# Mean nearest-neighbour distance, density, maximum zone-centre phonon frequency without LO shift and formation energy of crystals of three elements

The table below lists the mean nearest-neighbour distance, density, maximum zone-centre phonon frequency without LO shift and formation energy of 8 crystals of three elements, all calculated with SevenNet-l3i5 in SevenNet 0.13.0.

| crystal | mean nearest-neighbour distance (Å) | density (g/cm³) | max. phonon at Γ, no LO shift (cm⁻¹) | formation energy (eV/atom) |
|---|---|---|---|---|
| Cu2PtRh (R3m) | 2.61 | 12.9 | 242.27 | −0.0166 |
| Cu2AuSn (F-43m) | 2.78 | 11.1 | 125.13 | 0.0650 |
| HfPdSi2 (Pmma) | 2.57 | 8.6 | 354.21 | −0.5164 |
| Li2HfTa (Pmm2) | 2.81 | 8.2 | 424.68 | 0.3796 |
| CdCuO2 (R3m) | 2.05 | 6.0 | 447.41 | −0.6269 |
| CdPbSe2 (R3m) | 2.77 | 5.7 | 159.82 | −0.5073 |
| NbAlO4 (P-4m2) | 1.92 | 5.0 | 671.24 | −2.5118 |
| Ba3LaSi8 (Cmmm) | 2.71 | 4.4 | 350.37 | −0.3955 |

Where the mean nearest-neighbour distance is larger, the formation energy is mostly higher too. CdPbSe2 and Cu2PtRh go against this tendency. CdPbSe2 has the larger mean nearest-neighbour distance (2.77 Å against 2.61 Å), yet its formation energy is lower than that of Cu2PtRh: −0.5073 eV/atom compared with −0.0166 eV/atom. Looking at mean nearest-neighbour distance alone, Li2HfTa leads with 2.81 Å, and NbAlO4 trails with 1.92 Å.